Crystals that contain aluminium, with minimum direct gaps

Listed: minimum direct gaps of 10 crystals that contain aluminium, computed with HSE06 in VASP. Relaxation of the structures was done earlier, with PBEsol, a different method. The mean atomic mass column is fixed by composition and is not a result of the calculations.

\begin{tabular}{lrrr}
\hline
crystal & structure & minimum direct gap (eV) & mean atomic mass (u) \\
\hline
AlN & Pa-3 & 3.490 & 20.5 \\
AlB4P4N & R3m & 2.872 & 20.8 \\
ScAl2N3 & Immm & 3.561 & 23.5 \\
ScZn2Al3O8 & R-3m & 5.463 & 27.5 \\
Al2B2SbP3 & Fmm2 & 0.613 & 36.3 \\
InAlN2 & I-42d & 2.580 & 42.5 \\
Y6AlInN8 & P-42m & 1.754 & 49.2 \\
Al4SbAs2P & Cm & 1.678 & 51.3 \\
Al2AgAuS4 & P222\_1 & 2.404 & 60.9 \\
Al2Ga2SbAs3 & Amm2 & 1.160 & 67.5 \\
\hline
\end{tabular}

A higher mean atomic mass mostly goes with a smaller minimum direct gap here. The trend is not followed by Al2AgAuS4 and Al2B2SbP3. The mean atomic mass of Al2AgAuS4 is higher (60.9 u, against 36.3 u for Al2B2SbP3), while the minimum direct gap of Al2AgAuS4, at 2.404 eV, is larger than the 0.613 eV of Al2B2SbP3. One more exception concerns ScZn2Al3O8 and AlN. The mean atomic mass is higher for ScZn2Al3O8 (27.5 u) than for AlN (20.5 u), while the minimum direct gap of ScZn2Al3O8 (5.463 eV) is larger than that of AlN (3.490 eV). Of all entries, ScZn2Al3O8 has the largest minimum direct gap (5.463 eV) and Al2B2SbP3 the smallest (0.613 eV).